### Calculated maximum gap near the Fermi level and maximum atomic spin moment for point defects in crystals that contain silicon

This brief collects calculated values of maximum gap near the Fermi level and maximum atomic spin moment for 12 point defects in crystals that contain silicon. All calculations were done with HSE06 in VASP. Before these calculations, all structures were relaxed with r2SCAN.

| crystal | crystal structure | defect | max. gap near the Fermi level (eV) | max. spin moment of an atom (μB) |
|---|---|---|---|---|
| Cs2SiF6 | Fm-3m | Ga-doped, cell of 36 atoms | 8.41 | 0.159 |
| Sr3SiO | Imma | Sb-doped, cell of 40 atoms | 0.34 | 0.023 |
| AlAgSiO4 | I-4 | Sn-doped, cell of 35 atoms | 2.35 | 0.270 |
| SiC | R3m | 14.3% Bi | 0.44 | 0.387 |
| ZnSiN2 | Pna2_1 | Ag-doped, cell of 32 atoms | 2.95 | 0.299 |
| Si3N4 | P6_3/m | Zn-doped, cell of 28 atoms | 3.98 | 0.510 |
| CdCu2SiS4 | Pmn2_1 | As-doped, cell of 32 atoms | 1.31 | 0.216 |
| CaLi2SiO4 | I-42m | Ca vacancy, cell of 31 atoms | 6.13 | 0.372 |
| Hf2Si3C5 | R3m | V-doped, cell of 30 atoms | 0.27 | 0.582 |
| ZnSiO3 | R-3 | Au-doped, cell of 40 atoms | 2.12 | 0.602 |
| Si5GeN8 | I-4 | Si vacancy (site 2 of 2), cell of 27 atoms | 2.51 | 0.527 |
| SiO2 | I-42d | 6.25% Fe | 2.39 | 3.402 |

Knowing the maximum atomic spin moment of a crystal here says little about its maximum gap near the Fermi level. Of all entries, Sb-doped Sr3SiO shows the smallest maximum atomic spin moment, 0.023 μB, while SiO2 with 6.25% Fe shows the largest, 3.402 μB.